Here are 7 crystals of space group R3m with their volume per atom, formation energy and maximum atomic spin moment. These values come from PBEsol calculations run in VASP. The mean atomic mass is listed for reference. It is fixed by the composition, not computed.

```
crystal     mean atomic mass (u)  volume per atom (Å³)  formation energy (eV/atom)  max. spin moment of an atom (μB)
CeB3C3                     29.80                   9.4                     −0.0919                             0.105
V2Ni9W                     67.83                  11.1                     −0.1613                             0.585
CoCuPt2                   128.16                  13.3                      0.0112                             1.828
Ba3VMnO8                   49.68                  15.5                     −2.6640                             1.575
Mn2CoNiSb2                 78.50                  16.0                     −0.1406                             3.394
CeGa3B3                    54.53                  16.9                      0.1705                             1.016
MgMnS2                     35.84                  21.8                     −0.9043                             4.281
```

Of all the entries, CeB3C3 has the smallest volume per atom (9.4 Å³), while MgMnS2 has the largest (21.8 Å³). There is a general tendency for the maximum atomic spin moment to be larger when the volume per atom is larger, but it is a tendency, not a strict rule. Compare CeGa3B3 with CoCuPt2. Although CeGa3B3 has the larger volume per atom, 16.9 Å³ against 13.3 Å³, its maximum atomic spin moment of 1.016 μB is smaller than that of CoCuPt2, 1.828 μB. The mean volume per atom is 17.8 Å³ for the 3 crystals that contain manganese and 12.7 Å³ for all the others.